For 12 crystals of space group I-4 we calculated the elastic constant C11, Poisson's ratio and Young's modulus with PBE, using the unnamed code, and the results are collected in the following table.

```
crystal,C11 (GPa),Poisson's ratio,Young's modulus (GPa)
ZrHfTiGeO8,373.8,0.3782,147.7
InPS4,29.7,0.2277,26.6
Ga2HgTe4,37.5,0.2461,38.0
GaInHgTe4,33.0,0.2591,32.3
ZrHfGe2O8,388.8,0.3154,228.6
Zn4SiGeO8,156.3,0.3461,113.5
ZnAlInSe4,50.4,0.2531,49.9
Zr2SiGeO8,386.7,0.3188,229.5
ScPO4,71.6,0.3539,41.5
Mg2SiSnN4,217.6,0.2722,196.2
Ga2HgSe4,46.2,0.2543,46.0
Ga2HgS4,53.6,0.2582,53.2
```

Of the crystals in the table, ZrHfTiGeO8 has the highest Poisson's ratio, at 0.3782, and InPS4 has the lowest Poisson's ratio, at 0.2277. Crystals with a higher elastic constant C11 mostly have a higher Poisson's ratio as well. Not every pair fits. ZrHfGe2O8 has an elastic constant C11 of 388.8 GPa and ScPO4 one of 71.6 GPa, so the elastic constant C11 of ZrHfGe2O8 is higher, but the Poisson's ratio of ZrHfGe2O8 is lower: 0.3154, compared with 0.3539 for ScPO4. The mean Poisson's ratio is 0.3425 for the 5 crystals that contain oxygen and 0.2530 for those that do not.